Young's modulus, elastic constant C44 and elastic constant C12 of elemental crystals

Listed here are 10 elemental crystals with their Young's modulus, elastic constant C44 and elastic constant C12, all calculated at the RPBE level using SIESTA.

| crystal | structure | Young's modulus (GPa) | C44 (GPa) | C12 (GPa) |
|---|---|---|---|---|
| C | diamond | 1079.7 | 550 | 120 |
| Mo | bcc | 310.0 | 103 | 158 |
| Ta | bcc | 184.2 | 80 | 159 |
| Si | diamond | 153.8 | 77 | 54 |
| Ge | diamond | 97.7 | 49 | 40 |
| Nb | bcc | 77.4 | 17 | 130 |
| Sn | diamond | 49.7 | 25 | 22 |
| Mg | fcc | 38.5 | 21 | 24 |
| Sc | bcc | 37.4 | 32 | 49 |
| Ca | fcc | 23.7 | 19 | 22 |

Splitting the table, the 4 crystals that have the bcc structure give a mean elastic constant C12 of 124 GPa, the remainder 47 GPa. The elastic constant C12 generally follows the Young's modulus: where one is higher, the other is usually higher. Compare C and Ta: 1079.7 GPa against 184.2 GPa for the Young's modulus, but 120 GPa against 159 GPa for the elastic constant C12, so the elastic constant C12 of C is lower despite its higher Young's modulus. Si and Nb go against the tendency too. Although the Young's modulus of Si (153.8 GPa) is higher than that of Nb (77.4 GPa), the elastic constant C12 of Si (54 GPa) is lower than that of Nb (130 GPa).